Crystals of space group P2_1/m: band gap, lattice parameter b and mean nearest-neighbour distance

This table contains 8 crystals of space group P2_1/m. Their band gap, lattice parameter b and mean nearest-neighbour distance were computed with LDA in GPAW.

| crystal | band gap (eV) | b (Å) | mean nearest-neighbour distance (Å) |
|---|---|---|---|
| K4I2BrCl | 3.80 | 4.5931 | 3.182 |
| ZrTiSi2 | 0.00 | 3.6676 | 2.512 |
| HfSeS | 0.28 | 3.6153 | 2.546 |
| ZrS3 | 0.83 | 3.5702 | 2.326 |
| TiTaSi4 | 0.00 | 3.5527 | 2.483 |
| HfS3 | 0.78 | 3.5396 | 2.324 |
| Ni2SiGe | 0.00 | 3.3857 | 2.269 |
| GeSn2N4 | 0.77 | 3.2791 | 1.909 |

Crystals with a larger lattice parameter b tend to have a larger mean nearest-neighbour distance as well. One departure is seen for ZrTiSi2, whose lattice parameter b of 3.6676 Å is larger than the 3.6153 Å of HfSeS, while its mean nearest-neighbour distance of 2.512 Å is smaller than the 2.546 Å of HfSeS. The mean nearest-neighbour distance ranges from 1.909 Å for GeSn2N4 to 3.182 Å for K4I2BrCl.